## Mean nearest-neighbour distance and surface energy for films that contain silicon: calculated values

For 6 films that contain silicon, the mean nearest-neighbour distance and surface energy were calculated with revPBE, using SIESTA, and are collected in the following table.

```
crystal	crystal structure	film	mean nearest-neighbour distance (Å)	surface energy (J/m²)
TiSi(010)	Cmmm	6.2 Å	2.648	1.08
HfNi2Si2(100)	I4/mmm	5.6 Å	2.365	2.23
TiVSi4(010)	Amm2	6.9 Å	2.470	1.70
Y2AlSi2Sn(010)	C2/m	6.2 Å	2.775	0.86
ZrCo2Si2(100)	I4/mmm	3.7 Å	2.343	2.35
CaSi2(10-11)	R-3m	16.1 Å	2.632	0.88
```

- The largest mean nearest-neighbour distance in the table is found for Y2AlSi2Sn(010) (2.775 Å), and the smallest for ZrCo2Si2(100) (2.343 Å).
- The surface energy and the mean nearest-neighbour distance broadly run in opposite directions: the crystals with a higher surface energy mostly have a smaller mean nearest-neighbour distance.
- An exception is seen with TiSi(010) and CaSi2(10-11): TiSi(010) has the higher surface energy (1.08 J/m² against 0.88 J/m²), yet its mean nearest-neighbour distance (2.648 Å) is larger than that of CaSi2(10-11) (2.632 Å).